Calculations with r2SCAN in the unnamed plane-wave code were carried out for 7 crystals that contain zirconium. The table lists the resulting formation energy, volume per atom and Fermi velocity.

| crystal | structure | formation energy (eV/atom) | volume per atom (Å³) | mean Fermi velocity (×10⁵ m/s) |
|---|---|---|---|---|
| ZrHfC2 | P-6m2 | -0.887 | 12.7 | 6.27 |
| ZrTiN2 | R3m | -1.589 | 13.6 | 4.45 |
| ZrSi2 | I4/mmm | -0.346 | 16.4 | 5.15 |
| ZrWSi | P3m1 | 0.059 | 18.2 | 4.05 |
| ZrTiGe | R3m | -0.285 | 20.3 | 2.33 |
| ScZrN2 | R-3m | -2.108 | 11.7 | 8.16 |
| ZrTaSiN | R3m | -0.823 | 14.7 | 3.71 |

Crystals with a higher Fermi velocity generally had a smaller volume per atom. Against the tendency, ZrSi2 shows a higher Fermi velocity than ZrTiN2 (5.15 ×10⁵ m/s vs. 4.45 ×10⁵ m/s), while its volume per atom is larger (16.4 Å³ vs. 13.6 Å³). The Fermi velocity ranged from 2.33 ×10⁵ m/s for ZrTiGe to 8.16 ×10⁵ m/s for ScZrN2.